### Calculated Fermi velocity and density of states near the Fermi level of crystals that contain gallium

The table below lists the Fermi velocity and density of states near the Fermi level I have calculated so far for 10 crystals that contain gallium, using PBEsol in GPAW. The crystal structures used here had already been relaxed with PBE before I ran these calculations. Unlike the other columns, the mean atomic mass needs no calculation beyond the formula.

```
crystal,structure,mean Fermi velocity (×10⁵ m/s),mean atomic mass (u),DOS within 0.2 eV of the Fermi level (states/eV per atom)
La2GaCd,Amm2,2.466,114.99,1.0
GaAuAsP,R3m,6.202,93.15,0.4
GaNiCuPd,F-43m,5.515,74.60,0.5
YGa2,P6/mmm,6.373,76.12,0.4
HfGa,WC type,3.936,124.11,1.1
MnGaPtOs,F-43m,2.382,127.49,0.7
GaNiCuAg,F-43m,7.770,74.96,0.4
ZrGa3,I4/mmm,7.225,75.10,0.3
Ta2AlGa,Cmmm,5.513,114.65,0.4
GaNiCuPt,F-43m,5.311,96.76,0.5
```

As far as I can see, the mean atomic mass tends to run against the Fermi velocity: where the Fermi velocity is higher, the mean atomic mass is usually lower. The trend fails for YGa2 and GaNiCuPd. YGa2 leads in Fermi velocity, 6.373 ×10⁵ m/s to 5.515 ×10⁵ m/s, and yet its mean atomic mass of 76.12 u is higher than the 74.60 u of GaNiCuPd. I compared GaNiCuPd and Ta2AlGa, whose Fermi velocity is almost the same at 5.515 ×10⁵ m/s and 5.513 ×10⁵ m/s. Their mean atomic mass, however, is clearly different, 74.60 u for the first and 114.65 u for the second. I find the highest Fermi velocity for GaNiCuAg, at 7.770 ×10⁵ m/s, and the lowest Fermi velocity for MnGaPtOs, at 2.382 ×10⁵ m/s.